# Computed values for crystals that contain silicon: density, mean nearest-neighbour distance and band gap

The table below lists the density, mean nearest-neighbour distance and band gap of 9 crystals that contain silicon, all calculated with PBEsol+SOC in VASP 6.6.1.

| crystal | structure | density (g/cm³) | mean nearest-neighbour distance (Å) | band gap (eV) |
|---|---|---|---|---|
| SiO2 | Fd-3m | 1.9 | 1.6101 | 5.5 |
| SiC | P-6m2 | 3.1 | 1.7576 | 0.4 |
| SiGe | P-6m2 | 3.9 | 2.3829 | 0.2 |
| SiGe | zinc blende | 3.9 | 2.4076 | 0.4 |
| SiSn | P-6m2 | 4.5 | 2.4831 | 0.0 |
| Si4Ge3Sn3 | Imm2 | 4.6 | 2.4861 | 0.0 |
| RuSi | CsCl type | 8.7 | 2.5208 | 0.0 |
| YPd2Si2 | I4/mmm | 7.1 | 2.5250 | 0.0 |
| YIr2Si2 | I4/mmm | 10.9 | 2.5325 | 0.0 |

Of all the crystals in the table, YIr2Si2 has the largest mean nearest-neighbour distance, 2.5325 Å, and SiO2 the smallest, 1.6101 Å. The mean nearest-neighbour distance tends to follow the density. Crystals whose density is higher mostly show a larger mean nearest-neighbour distance, though not in every case. Compare RuSi with YPd2Si2. The density is 8.7 g/cm³ for RuSi and 7.1 g/cm³ for YPd2Si2, so that of RuSi is higher. Even so, the mean nearest-neighbour distance of RuSi, 2.5208 Å, is smaller than that of YPd2Si2, 2.5250 Å.